The table below lists 7 crystals of space group P4/nmm that contain fluorine with their effective electron mass, minimum direct gap and lattice parameter c, all calculated with rev-vdW-DF2 in CP2K.

| crystal | electron mass (mₑ) | minimum direct gap (eV) | c (Å) |
|---|---|---|---|
| SrClF | 0.55 | 5.92 | 6.9583 |
| SrBrF | 0.32 | 5.00 | 7.3444 |
| SrIF | 0.30 | 4.24 | 8.8526 |
| BaGeF4 | 0.69 | 4.01 | 10.3780 |
| BaIF | 0.48 | 3.94 | 7.9698 |
| PbIF | 0.38 | 1.79 | 9.0023 |
| BaCdAsF | 0.23 | 1.02 | 9.6201 |

There is a general tendency for the lattice parameter c to be smaller in crystals whose minimum direct gap is larger. An exception appears with BaGeF4 and PbIF. The lattice parameter c of BaGeF4 is larger (10.3780 Å, against 9.0023 Å for PbIF), even though BaGeF4 has the larger minimum direct gap (4.01 eV, against 1.79 eV). For the minimum direct gap, the two extremes are SrClF, at 5.92 eV, and BaCdAsF, at 1.02 eV.